The rows hold 7 crystals of space group P3m1 that contain phosphorus. Their density, minimum direct gap and lattice parameter a are calculated values, obtained with revPBE in GPAW. Mean atomic masses follow from the formulas. They are not results of the calculations.

| crystal | density (g/cm³) | minimum direct gap (eV) | mean atomic mass (u) | a (Å) |
|---|---|---|---|---|
| B2PN | 3.08 | 0.85 | 16.7 | 2.91 |
| AlBP2 | 2.52 | 1.17 | 24.9 | 3.54 |
| GaBP2 | 3.57 | 0.85 | 35.6 | 3.56 |
| GaAlP2 | 3.07 | 1.52 | 39.7 | 3.92 |
| Ga5InAsP5 | 4.18 | 0.65 | 57.8 | 4.02 |
| Al2InP3 | 3.15 | 1.73 | 43.6 | 4.02 |
| Ga3As2P | 4.59 | 0.39 | 65.0 | 4.04 |

Where the density is higher, the minimum direct gap is mostly smaller. One exception is Al2InP3. Its density is higher than that of AlBP2, 3.15 g/cm³ against 2.52 g/cm³. Yet its minimum direct gap is larger, 1.73 eV against 1.17 eV. At the top for minimum direct gap stands Al2InP3, with 1.73 eV. At the bottom stands Ga3As2P, with 0.39 eV. The crystals that contain aluminium, 3 of them, have a mean minimum direct gap of 1.47 eV. For those that do not, it is 0.69 eV. B2PN and GaAlP2 match in density (3.08 g/cm³, 3.07 g/cm³) but not in minimum direct gap (0.85 eV, 1.52 eV).